Table of maximum atomic spin moment and work function for films with (0001) faces

The maximum atomic spin moment and work function given here for 9 films with (0001) faces are calculated values, obtained with LDA in GPAW. The crystal structures had previously been relaxed with PBEsol.

| crystal | crystal structure | film | max. spin moment of an atom (μB) | work function (eV) |
|---|---|---|---|---|
| LiFe6Ge4(0001) | R-3m | 12.8 Å | 1.9 | 4.965 |
| Co2Ru(0001) | CdI2 type | 6.1 Å | 1.2 | 5.295 |
| Ni2Au(0001) | – | 12 Å, Au at the surface | 0.7 | 5.373 |
| Co(0001) | P6_3/mmc | 13.9 Å | 1.7 | 5.378 |
| FeCoPt(0001) | – | 12 Å, Pt at the surface | 2.5 | 5.421 |
| FeCo2(0001) | – | 12 Å, Co at the surface | 2.0 | 5.436 |
| Ni(0001) | – | 12 Å, Ni at the surface | 0.7 | 5.496 |
| CoNi2(0001) | – | 12 Å, Co at the surface | 1.7 | 5.517 |
| CoNiPt(0001) | – | 12 Å, Pt at the surface | 1.8 | 5.553 |

Ni2Au(0001) and Co(0001) have nearly the same work function (5.373 eV and 5.378 eV), but clearly different values of maximum atomic spin moment (0.7 μB and 1.7 μB). No clear relation between the work function and the maximum atomic spin moment is apparent in this table. Averaged over the 3 crystals that contain iron, the maximum atomic spin moment is 2.1 μB, compared with 1.3 μB for the rest of the table.